## Point defects in crystals that contain indium: calculated maximum shift of a host atom and maximum atomic spin moment

Using the unnamed code with PBE, the maximum shift of a host atom and maximum atomic spin moment were calculated for 9 point defects in crystals that contain indium, and the table below presents them side by side.

| crystal | crystal structure | defect | max. shift of a host atom (Å) | max. spin moment of an atom (μB) |
|---|---|---|---|---|
| InCuO2 | P6_3/mmc | Cu-on-In antisite, cell of 32 atoms | 0.1 | 0.715 |
| AlGaInN3 | Cm | In vacancy (site 1 of 2), cell of 23 atoms | 0.2 | 0.563 |
| YSc2Al2InN6 | P1 | Sc vacancy (site 2 of 2), cell of 35 atoms | 0.5 | 0.509 |
| Al3Ga2InN6 | P1 | Ga vacancy (site 2 of 2), cell of 35 atoms | 0.3 | 0.464 |
| Al2Ga3InN6 | Cm | Ga vacancy (site 3 of 3), cell of 35 atoms | 0.3 | 0.455 |
| ScInO3 | R32 | Sc vacancy, cell of 39 atoms | 0.3 | 0.430 |
| BaSrIn2O5 | Cc | In vacancy (6-fold site), cell of 35 atoms | 0.6 | 0.357 |
| Ga2In2AsP3 | Cmm2 | In vacancy, cell of 31 atoms | 0.4 | 0.131 |
| Al3In2Sb5 | R3m | Al vacancy (site 3 of 3), cell of 29 atoms | 0.7 | 0.077 |

Of all the crystals in the table, the Al vacancy in Al3In2Sb5 has the largest maximum shift of a host atom, at 0.7 Å, whereas the Cu-on-In antisite in InCuO2 has the smallest maximum shift of a host atom, at 0.1 Å. If we order the crystals by maximum shift of a host atom, we see that those with a larger maximum shift of a host atom mostly have a smaller maximum atomic spin moment, though not in every case. A counterexample is provided by the Sc vacancy in YSc2Al2InN6, whose maximum shift of a host atom of 0.5 Å is larger than the 0.3 Å of the Sc vacancy in ScInO3, while its maximum atomic spin moment (0.509 μB) is nevertheless larger than the 0.430 μB of the Sc vacancy in ScInO3.